## Results for crystals of the Cu3Au type: shear modulus, formation energy and Debye temperature

For 9 crystals of the Cu3Au type, the table gives the shear modulus, formation energy and Debye temperature as calculated with rev-vdW-DF2 in CP2K 2026.2.

```
crystal  shear modulus (GPa)  formation energy (eV/atom)  elastic Debye temperature (K)
LaSn3                  23.24                     -0.5485                          196.2
TaPd3                  56.81                     -0.3376                          277.3
Al3Rh                  43.00                     -0.4224                          392.7
AgPt3                  69.82                      0.0450                          261.4
Ag3Au                  32.18                     -0.0493                          208.6
InIr3                  88.93                      0.2121                          294.6
Ag3Pt                  37.93                      0.0232                          225.8
GaIr3                  86.90                      0.0233                          297.7
LaPb3                  18.41                     -0.4368                          143.0
```

The formation energy and the shear modulus mostly rise together: crystals with a higher formation energy usually show a higher shear modulus. Ag3Au and Al3Rh depart from this pattern. The formation energy is higher for Ag3Au (-0.0493 eV/atom) than for Al3Rh (-0.4224 eV/atom), yet the shear modulus of Ag3Au, at 32.18 GPa, is lower than the 43.00 GPa found for Al3Rh.

Ag3Pt and TaPd3 form a second exception: Ag3Pt has the higher formation energy (0.0232 eV/atom against -0.3376 eV/atom), yet its shear modulus is lower (37.93 GPa against 56.81 GPa). Of the crystals in the table, InIr3 has the highest shear modulus, 88.93 GPa, and LaPb3 the lowest shear modulus, 18.41 GPa. A nearly equal formation energy, 0.0232 eV/atom for Ag3Pt and 0.0233 eV/atom for GaIr3, does not mean a similar shear modulus. The values are 37.93 GPa and 86.90 GPa.